For 7 crystals of space group C2/m that contain oxygen, the band gap on the k-point mesh and net spin moment per atom were calculated in VASP 6.6.1 with r2SCAN. The results are tabulated here. The crystal structures were relaxed beforehand with PBE+U. Gaps under 0.1 eV are given as zero. Mean atomic mass: from the formula, not computed.

<table>
<tr><th>crystal</th><th>gap on the k-point mesh (eV)</th><th>mean atomic mass (u)</th><th>net moment per atom (μB)</th></tr>
<tr><td>Fe2CoBi3O9</td><td>0.9</td><td>62.8</td><td>0.000</td></tr>
<tr><td>KNiSO4</td><td>0.5</td><td>27.7</td><td>0.000</td></tr>
<tr><td>Li4Co3BiO8</td><td>0.0</td><td>33.8</td><td>0.249</td></tr>
<tr><td>LiCr4TlO9</td><td>0.0</td><td>37.6</td><td>0.533</td></tr>
<tr><td>Mn6FeO8</td><td>0.0</td><td>34.2</td><td>1.317</td></tr>
<tr><td>SrCr2O5</td><td>0.0</td><td>34.0</td><td>0.500</td></tr>
<tr><td>Cr3CoAg3O8</td><td>0.0</td><td>44.4</td><td>0.134</td></tr>
</table>

Of the listed crystals, 3 contain cobalt. Their mean net spin moment per atom is 0.128 μB, against 0.588 μB for the remainder. Where the band gap on the k-point mesh is larger, the net spin moment per atom is usually smaller.